# Results for crystals of space group P4mm that contain chlorine: density, volume per atom and band gap

Calculations with PBE in VASP 6.6.1 were made for 12 crystals of space group P4mm that contain chlorine, and the density, volume per atom and band gap obtained from them are listed below. The mean atomic mass listed in the table followed from the formula alone, not from the calculations.

\begin{tabular}{lrrrr}
\hline
crystal & mean atomic mass (u) & density (g/cm³) & volume per atom (Å³) & band gap (eV) \\
\hline
Sr2H2BrCl & 48.8 & 3.81 & 21.262 & 4.070 \\
Zr2Ge2PCl & 65.7 & 5.92 & 18.439 & 0.000 \\
CsRbClF & 68.2 & 3.18 & 35.651 & 4.781 \\
Cs2Li2Br3Cl & 69.4 & 3.44 & 33.515 & 4.102 \\
LiAg3Br2Cl2 & 70.2 & 5.08 & 22.947 & 0.864 \\
Cs2Rb2BrCl3 & 77.9 & 3.60 & 35.905 & 4.572 \\
CsSrICl2 & 83.7 & 3.17 & 43.835 & 4.394 \\
Cs2Sn2Br3Cl3 & 84.9 & 3.68 & 38.316 & 0.701 \\
Pb2BrClF2 & 94.6 & 7.03 & 22.339 & 3.025 \\
InTlBrCl & 108.6 & 5.72 & 31.521 & 1.722 \\
CsTlBrCl & 113.2 & 4.35 & 43.205 & 2.988 \\
In2Tl2IBr2Cl & 120.1 & 5.66 & 35.235 & 1.542 \\
\hline
\end{tabular}

Of all the crystals listed, CsSrICl2 had the largest volume per atom and Zr2Ge2PCl the smallest. Crystals with a higher density tended to have a smaller volume per atom. This did not hold for CsTlBrCl and Cs2Li2Br3Cl. The density of CsTlBrCl was higher (4.35 g/cm³ against 3.44 g/cm³), while its volume per atom was larger (43.205 Å³ against 33.515 Å³). The higher density of CsTlBrCl came from its heavier atoms. Their mean mass of 113.2 u exceeded the 69.4 u of Cs2Li2Br3Cl by enough to outweigh the larger volume per atom of CsTlBrCl, as density is the mean atomic mass divided by that volume. The tendency was likewise broken by InTlBrCl when set beside Sr2H2BrCl. Its density was higher, 5.72 g/cm³ as opposed to 3.81 g/cm³ for Sr2H2BrCl, while its volume per atom was larger, 31.521 Å³ as opposed to 21.262 Å³. InTlBrCl turned out denser than Sr2H2BrCl despite its larger volume per atom, because its atoms were heavier on average. The mean atomic masses were 108.6 u and 48.8 u, and since density is mass over volume per atom, this accounted for the result. The mean volume per atom was 38.404 Å³ for the 6 crystals that contain caesium and 25.291 Å³ for the others.

With PBE, volumes usually came out slightly larger than measured ones, which made the densities slightly too low.